### Computed elastic constant C12 and effective electron mass of crystals of space group R-3 that contain oxygen

The table lists 7 crystals of space group R-3 that contain oxygen. For each one it gives the elastic constant C12 and effective electron mass. All values were calculated with PBEsol in VASP.

```
crystal    C12 (GPa)  electron mass (mₑ)
HfZnO3           171                0.39
ZnSiO3           163                0.33
ZnGeO3           161                0.23
GaInO3           160                0.18
Si3GeO8          159                0.38
ZnSnO3           150                0.19
Li2TaAsO6         58                0.68
```

At the top for elastic constant C12 stands HfZnO3, with 171 GPa. At the bottom stands Li2TaAsO6, with 58 GPa. There is no obvious pattern between the effective electron mass and the elastic constant C12 in these data. Group the crystals by whether they contain zinc. The 4 that do have a mean elastic constant C12 of 161 GPa. The others have 126 GPa.